Results: maximum gap near the Fermi level and maximum atomic spin moment of point defects in crystals that contain fluorine

The table below lists the maximum gap near the Fermi level and maximum atomic spin moment of 10 point defects in crystals that contain fluorine, as calculated with HSE06 in VASP. All structures were relaxed beforehand with r2SCAN, and these geometries were kept for the present calculations.

```
crystal  crystal structure                                     defect  max. gap near the Fermi level (eV)  max. spin moment of an atom (μB)
MnF2              P4_2/mnm                 Bi-doped, cell of 24 atoms                               2.532                               4.6
FeF3                  R-3c                  O-doped, cell of 32 atoms                               2.193                               4.4
MnNiF6                 R-3        Mn-on-Ni antisite, cell of 32 atoms                               1.319                               4.4
KNiF3     cubic perovskite                 Tl-doped, cell of 30 atoms                               5.029                               1.8
SrCuSeF             P4/nmm                 Sb-doped, cell of 32 atoms                               1.658                               0.3
RbCdF3    cubic perovskite               Cd vacancy, cell of 39 atoms                               4.917                               0.2
NaBiF6               Fm-3m               Na vacancy, cell of 31 atoms                               4.299                               0.1
SrF2              fluorite                 Na-doped, cell of 24 atoms                               8.285                               0.1
K2PO3F                Pnma  K vacancy (7-fold site), cell of 27 atoms                               6.020                               0.1
CaF2              fluorite                                    6.25% K                               9.056                               0.1
```

An inverse relation between maximum atomic spin moment and maximum gap near the Fermi level is observed: a larger maximum atomic spin moment mostly goes with a smaller maximum gap near the Fermi level. Compare Bi-doped MnF2 and Sb-doped SrCuSeF: the maximum atomic spin moment is larger for Bi-doped MnF2 (4.6 μB against 0.3 μB), whereas the maximum gap near the Fermi level of Bi-doped MnF2 is larger (2.532 eV against 1.658 eV). This does not follow the tendency.